Results for crystals that contain oxygen: minimum direct gaps

The table lists the minimum direct gaps of 15 crystals that contain oxygen, calculated with revPBE+D3(BJ) in CP2K 2026.2. The crystal structures were relaxed beforehand with a different method, PBEsol. Unlike the other columns, the mean atomic mass comes directly from the formula, not from the calculations. Whether each of these crystals can be made is not shown by calculations of this kind. Some of them exist only on paper.

| crystal | structure | mean atomic mass (u) | minimum direct gap (eV) |
|---|---|---|---|
| Ba8Bi4H2O | I4/mmm | 130.17 | 0.5 |
| Ba8As4H2O | I4/mmm | 94.42 | 0.7 |
| K2HgO2 | I4/mmm | 62.16 | 2.4 |
| La2AlGaO6 | I4/m | 47.05 | 3.6 |
| ZnCdGeO4 | Imma | 44.92 | 1.1 |
| ZnGa4CdO8 | F-43m | 41.76 | 2.2 |
| MgZnCdO3 | P3m1 | 41.68 | 0.2 |
| MgSnO3 | R-3 | 38.20 | 3.0 |
| Mg2Zn3CdO6 | R3 | 37.76 | 1.4 |
| MgZnO2 | Pmc2_1 | 30.42 | 2.2 |
| RbNaCO3 | P3m1 | 28.08 | 3.3 |
| ZnAl2O4 | spinel | 26.19 | 4.2 |
| MgAl2O4 | spinel | 20.32 | 5.4 |
| BPO4 | P3_121 | 17.63 | 7.5 |
| BPO4 | C2 | 17.63 | 3.8 |

In this table, the minimum direct gap tends to fall as the mean atomic mass rises. La2AlGaO6 has a higher mean atomic mass than Mg2Zn3CdO6 (47.05 u against 37.76 u), yet its minimum direct gap is larger: 3.6 eV against 1.4 eV.